Mean nearest-neighbour distance, minimum direct gap and surface energy for a set of films with (001) faces

The table below lists the mean nearest-neighbour distance, minimum direct gap and surface energy of 10 films with (001) faces. I calculate all values with WC in SIESTA 5.4.2.

```
crystal       crystal structure    film  mean nearest-neighbour distance (Å)  minimum direct gap (eV)  surface energy (J/m²)
La4Y2O9(001)               C2/m   8.8 Å                               2.2899                      4.1                   0.74
WPbO4(001)               I4_1/a   8.9 Å                               1.9246                      3.1                   0.36
CO2(001)               P4_12_12   9.9 Å                               1.3478                      5.4                  -0.15
PbS(001)              rock salt  18.0 Å                               2.8316                      1.0                   0.30
Ba2SnO4(001)             I4/mmm   6.7 Å                               2.2939                      2.7                   0.64
BaO(001)              rock salt  11.0 Å                               2.5643                      2.3                   0.50
PbTe(001)             rock salt  16.1 Å                               3.1388                      0.8                   0.28
Ta3N5(001)                 Cmcm  10.2 Å                               1.9509                      1.3                   1.94
LaNbO4(001)              I4_1/a   8.6 Å                               1.9607                      3.7                   0.77
LiAlO2(001)            P4_12_12   6.3 Å                               1.7565                      3.8                   1.82
```

The minimum direct gap is largest for CO2(001), at 5.4 eV, and smallest for PbTe(001), at 0.8 eV. I see a tendency for the minimum direct gap to be smaller in crystals whose mean nearest-neighbour distance is larger. Compare La4Y2O9(001) with WPbO4(001). The mean nearest-neighbour distance is 2.2899 Å for La4Y2O9(001) and 1.9246 Å for WPbO4(001). The minimum direct gap is 4.1 eV and 3.1 eV. So La4Y2O9(001) has the larger mean nearest-neighbour distance and yet the larger minimum direct gap. The crystals that contain oxygen (7 of them) have a mean minimum direct gap of 3.6 eV, the others one of 1.0 eV.